### Crystals that contain lutetium: densities of states near the Fermi level

This table covers 9 crystals that contain lutetium. Its columns hold the densities of states near the Fermi level, which we obtain from PBE calculations in SIESTA 5.4.2. Before these calculations, we relax the crystal structures with PBEsol. Unlike the other columns, the mean atomic mass is not a calculated result but follows from the formula.

```
crystal        structure  mean atomic mass (u)  DOS within 0.2 eV of the Fermi level (states/eV per atom)
LuNi2B2C          I4/mmm                 54.33                                                      0.490
LuMgAl3In3         P-4m2                 78.09                                                      0.421
LuCu5              F-43m                 82.12                                                      0.536
LuRu2Si2          I4/mmm                 86.66                                                      0.499
LuNi4Sn            F-43m                 88.08                                                      0.855
Lu2CoRhC2           Pmmm                 89.30                                                      0.543
LuMgZn3In3         P-4m2                 92.48                                                      0.368
LuYInNi2            Amm2                 99.22                                                      0.555
LuAuSn      half-Heusler                163.55                                                      0.068
```

The density of states near the Fermi level ranges from 0.068 states/eV per atom for LuAuSn to 0.855 states/eV per atom for LuNi4Sn. The mean atomic mass does not follow the density of states near the Fermi level in any clear way across these crystals.